Crystals of the NiAs type: calculated mean nearest-neighbour distance, lattice parameter c and density

Listed below are the mean nearest-neighbour distance, lattice parameter c and density of 6 crystals of the NiAs type, as calculated using rev-vdW-DF2 and the VASP 6.6.1 code. Only the mean atomic mass is taken directly from the formula rather than from the calculations.

| crystal | mean nearest-neighbour distance (Å) | mean atomic mass (u) | c (Å) | density (g/cm³) |
|---|---|---|---|---|
| ZnCu | 2.5946 | 64.5 | 8.35 | 8.32 |
| SnTe | 3.2072 | 123.2 | 7.89 | 6.24 |
| SnSe | 3.0338 | 98.8 | 7.53 | 5.93 |
| SnS | 2.9285 | 75.4 | 7.30 | 5.03 |
| CdS | 2.7450 | 72.2 | 6.45 | 5.80 |
| BeSe | 2.4573 | 44.0 | 5.56 | 4.93 |

The density is highest for ZnCu (8.32 g/cm³) and lowest for BeSe (4.93 g/cm³). Crystals with a larger lattice parameter c tend to have a higher density as well. Not all crystals follow this pattern. The lattice parameter c is larger for SnS (7.30 Å) than for CdS (6.45 Å), whereas the density of SnS (5.03 g/cm³) is lower than that of CdS (5.80 g/cm³). Along the series SnS 5.03 g/cm³, SnSe 5.93 g/cm³, SnTe 6.24 g/cm³, in which a single element is replaced by its heavier congener, the density rises monotonically.